The table below lists the outward shift of the neighbours and defect formation energy of 9 titanium vacancies in crystals that contain oxygen, all calculated with SevenNet-l3i5 in SevenNet 0.13.0.

\begin{tabular}{lrrrr}
\hline
crystal & crystal structure & defect & mean outward shift of neighbours (Å) & defect formation energy (eV) \\
\hline
Sr3Ti2O7 & I4/mmm & Ti vacancy, cell of 23 atoms & 0.096 & 14.7 \\
NaSr2LaTi4O12 & P-42m & Ti vacancy, cell of 39 atoms & 0.107 & 14.2 \\
BaSr2Ti3O9 & P-3m1 & Ti vacancy (site 1 of 2), cell of 29 atoms & 0.147 & 14.0 \\
HfTi3O8 & P2/m & Ti vacancy (site 1 of 2), cell of 23 atoms & 0.303 & 13.4 \\
HfTiPb2O6 & P4mm & Ti vacancy, cell of 39 atoms & -0.142 & 11.7 \\
Ti3NbO8 & Cmmm & Ti vacancy (site 1 of 2), cell of 23 atoms & 0.175 & 9.4 \\
TiO2 & Pbcn & Ti vacancy, cell of 23 atoms & 0.119 & 5.6 \\
LiTi2O4 & spinel & Ti vacancy, cell of 27 atoms & 0.196 & 3.2 \\
ZrTi2O & Cmmm & Ti vacancy, cell of 31 atoms & 0.096 & 1.7 \\
\hline
\end{tabular}

The outward shift of the neighbours ranges from −0.142 Å for the Ti vacancy in HfTiPb2O6 up to 0.303 Å for the Ti vacancy in HfTi3O8. Knowing the defect formation energy of a crystal in this table tells us little about its outward shift of the neighbours. The defects are neutral, and their energies refer to atoms exchanged with the pure elements.